Listed below are 7 crystals that contain zinc together with their minimum direct gaps, as calculated in SIESTA 5.4.2 at the PBEsol+D3(BJ) level. Structural relaxation was carried out earlier with PBEsol and not repeated for these calculations. The column of mean atomic masses needs no calculation, since it comes straight from the formula.

```
crystal     structure  mean atomic mass (u)  minimum direct gap (eV)
Mg2Zn3O5           Cm                    32                      1.6
Zn2GeSnO6          R3                    42                      1.4
ZnSnO3            R-3                    46                      1.6
K4ZnAs2          R-3m                    53                      0.9
ZnAg2SnS4       I-42m                    66                      0.3
MgZnCd3Te5        R3m                   106                      1.0
ZnCdTe2           R3m                   108                      0.9
```

There is a tendency, rather than a strict rule, for a larger minimum direct gap to accompany a lower mean atomic mass. The trend does not hold for MgZnCd3Te5 and K4ZnAs2. Although the minimum direct gap of MgZnCd3Te5 is larger (1.0 eV against 0.9 eV), its mean atomic mass of 106 u is higher than the 53 u of K4ZnAs2. Of the crystals in the table, 3 contain oxygen. Their minimum direct gap averages 1.5 eV, against 0.8 eV for the others.